Formation energies in a set of crystals of space group Immm that contain silicon

Below are the formation energies of 11 crystals of space group Immm that contain silicon. They were calculated with PBEsol. The program was Quantum ESPRESSO 7.5. The mean atomic mass is not a result of the calculations. It follows from the formula of each crystal.

| crystal | formation energy (eV/atom) | mean atomic mass (u) |
|---|---|---|
| Ti3SiO8 | -3.013 | 25.0 |
| TiSi2SnO8 | -2.515 | 29.2 |
| ZrSi2SnO8 | -2.541 | 32.8 |
| CoNi4Si10 | -0.484 | 38.3 |
| Co2NiSi6 | -0.557 | 38.3 |
| HfSi2SnO8 | -2.584 | 40.1 |
| WMo3Si8 | -0.568 | 58.0 |
| VW2Si6 | -0.481 | 65.2 |
| NiPt2Si6 | -0.465 | 68.6 |
| CoPt2Si6 | -0.545 | 68.6 |
| Ta3Nb2Si5 | -0.152 | 86.9 |

In most cases, the crystal with the higher formation energy also has the higher mean atomic mass. CoNi4Si10 and WMo3Si8 go against this tendency. The formation energy of CoNi4Si10 is higher, at -0.484 eV/atom against -0.568 eV/atom. Yet its mean atomic mass is lower, at 38.3 u against 58.0 u.